### Calculated Debye temperature and density for crystals that contain tantalum

Here we have 18 crystals that contain tantalum, and for each one the table lists the Debye temperature and density, which we calculated with SevenNet-0 in SevenNet.

```
crystal,structure,elastic Debye temperature (K),density (g/cm³)
Li2TaPO6,R3,685.48,5.9
KLi4TaO5,P-1,447.37,4.4
TaSiC2,P6_3mc,434.80,7.9
Li2TaBiO6,R3,424.85,7.2
TaNbIn2O8,P2,408.62,6.9
TaRuO4,Pmn2_1,394.73,8.3
HfTa2NbO8,Pmmm,376.60,8.5
SrCaTa2O6,Amm2,372.43,7.7
TaVCdO6,Cm,355.77,6.2
ScTa2GaO8,Cm,350.62,6.4
TaNb2Al7Cu2,Cm,338.41,6.1
ZrTaSi2Ge2,C2,334.35,8.0
ZrTa2NiSi4,Pm,316.92,8.2
Ta2CO,P-6m2,288.89,14.3
TaW3,P2/m,209.01,18.3
TaPt6Mo,P-6m2,208.61,19.0
TaW3Mo2,Amm2,194.01,15.6
TaAg4,I4/m,169.31,11.4
```

Among these crystals, TaPt6Mo has the highest density, 19.0 g/cm³, while KLi4TaO5 has the lowest, 4.4 g/cm³. A crystal with a higher density here usually has a lower Debye temperature, though it isn't a strict rule. Not every crystal fits, though. TaSiC2 has a density of 7.9 g/cm³ against 6.1 g/cm³ for TaNb2Al7Cu2, but its Debye temperature, at 434.80 K, is higher than the 338.41 K of TaNb2Al7Cu2. Likewise for TaRuO4 and ScTa2GaO8: TaRuO4 comes with the higher density (8.3 g/cm³ versus 6.4 g/cm³), and still the Debye temperature of TaRuO4 is higher than that of ScTa2GaO8, 394.73 K as opposed to 350.62 K.